For 10 crystals of space group I4/mmm, the mean nearest-neighbour distance, density and minimum optical phonon frequency given below were computed with CP2K at the rev-vdW-DF2 level.

```
crystal,mean nearest-neighbour distance (Å),density (g/cm³),min. optical phonon at Γ (cm⁻¹)
Hg5Te4Se,2.9699,9.4,20.6
YSc2N3,2.2233,4.9,70.8
AlAu2,2.7463,14.1,88.7
Cs2BaSnBr2Cl4,3.1254,3.3,-58.1
TaGe2,2.7796,10.8,148.1
MoSi2,2.6077,6.2,262.0
Cs2CdSnBr2Cl4,2.9252,3.9,-37.5
Cd5Te4Se,2.9545,6.9,25.8
Ca2SiO4,1.9526,3.8,200.1
Pt2Mo,2.7451,17.2,92.3
```

Of all entries, MoSi2 shows the highest minimum optical phonon frequency, 262.0 cm⁻¹, whereas the minimum optical phonon frequency of Cs2BaSnBr2Cl4, −58.1 cm⁻¹, is the lowest. A larger mean nearest-neighbour distance is, for the most part, accompanied by a lower minimum optical phonon frequency. One departure from the trend concerns TaGe2 and YSc2N3: the mean nearest-neighbour distance of TaGe2 is larger (2.7796 Å versus 2.2233 Å), yet its minimum optical phonon frequency (148.1 cm⁻¹) is higher than that of YSc2N3 (70.8 cm⁻¹).

Imaginary phonon frequencies are listed in the table as negative values. A structure that exhibits them cannot be regarded as stable in its present form.